The table below lists formation energy, mean nearest-neighbour distance and lattice parameter c for 6 crystals of space group P4/nmm that contain phosphorus, calculated with TM in VASP.

```
crystal,formation energy (eV/atom),mean nearest-neighbour distance (Å),c (Å)
MgCuP,-0.4369,2.4773,6.133
MgAuP,-0.2195,2.6160,6.574
MgAgP,-0.2892,2.6090,6.703
KCdP,-0.3726,2.9135,7.698
RbCdP,-0.3576,2.9486,8.029
CsCdP,-0.3776,2.9813,8.501
```

On the whole, the mean nearest-neighbour distance rises with the lattice parameter c: where the lattice parameter c is larger, the mean nearest-neighbour distance is mostly larger too. MgAgP and MgAuP go against this tendency. MgAgP has the larger lattice parameter c (6.703 Å against 6.574 Å), yet its mean nearest-neighbour distance is smaller (2.6090 Å against 2.6160 Å). For the 3 entries that contain cadmium, the mean lattice parameter c is 8.076 Å. The remaining entries give 6.470 Å.